**Band gaps of crystals that contain fluorine**

For 11 crystals that contain fluorine I computed the band gaps with WC. The calculations were carried out in ABINIT 10.8.3, and the table summarizes the results. The structures used here had been relaxed with PBEsol in advance. Unlike the other columns, the mean atomic mass is not a result of the calculations but is fixed by the formula.

\begin{tabular}{lrr}
\hline
crystal & band gap (eV) & mean atomic mass (u) \\
\hline
LiF (rock salt) & 9.113 & 13 \\
TiTl2F6 (P-3m1) & 3.754 & 63 \\
LuF3 (ReO3 type) & 6.450 & 58 \\
SrPb2F6 (P-3m1) & 4.674 & 68 \\
LuYF6 (Fm-3m) & 6.788 & 47 \\
K2GeF6 (P-3m1) & 6.066 & 29 \\
CsBrF (I4/mmm) & 2.584 & 77 \\
RbLiMgF4 (P4/mmm) & 5.638 & 28 \\
Cs2IF (P4/mbm) & 3.248 & 103 \\
Cs2TiF6 (P-3m1) & 5.014 & 48 \\
YF3 (ReO3 type) & 7.529 & 36 \\
\hline
\end{tabular}

I observe a general tendency for the mean atomic mass to be lower in crystals whose band gap is larger, with some exceptions. This does not hold for LuYF6 and RbLiMgF4. Although LuYF6 has the larger band gap (6.788 eV against 5.638 eV), its mean atomic mass (47 u) is higher than that of RbLiMgF4 (28 u). The band gap ranges from 2.584 eV for CsBrF to 9.113 eV for LiF. The mean band gap is 3.615 eV among the 3 crystals that contain caesium and 6.252 eV among those that do not. Measured band gaps are usually larger than those calculated with WC.